This table summarizes minimum direct gaps of 16 crystals of three elements, as computed at the LDA level with FLEUR. The structures used here come from relaxations with PBE+D3(BJ). Unlike the other columns, the mean atomic mass comes from the formula alone.

```
crystal,minimum direct gap (eV),mean atomic mass (u)
BiSCl (Pnma),1.754,92.2
HfSeS (C2/m),0.286,96.5
InCuCl4 (P2/m),0.411,53.4
MgZnBr4 (C2/m),3.170,68.2
Mo2SeS3 (P2_1/m),1.247,61.2
W2TeSe3 (P3m1),1.191,122.0
ScInO3 (P3m1),1.163,41.6
ZrHf3S8 (P2/m),0.793,73.6
SbSeBr (Pnma),1.354,93.5
MoTeS (P6_3mc),1.269,85.2
MoAsBr (R3m),0.753,83.6
AlCuCl4 (P2/m),1.754,38.7
TiBrN (Pmmn),0.504,47.3
LuScCl6 (R3),3.860,54.1
CaCdI4 (C2/m),2.191,110.0
BaSnF4 (P4/nmm),3.494,55.3
```

The tabulated values show no consistent link between minimum direct gap and mean atomic mass.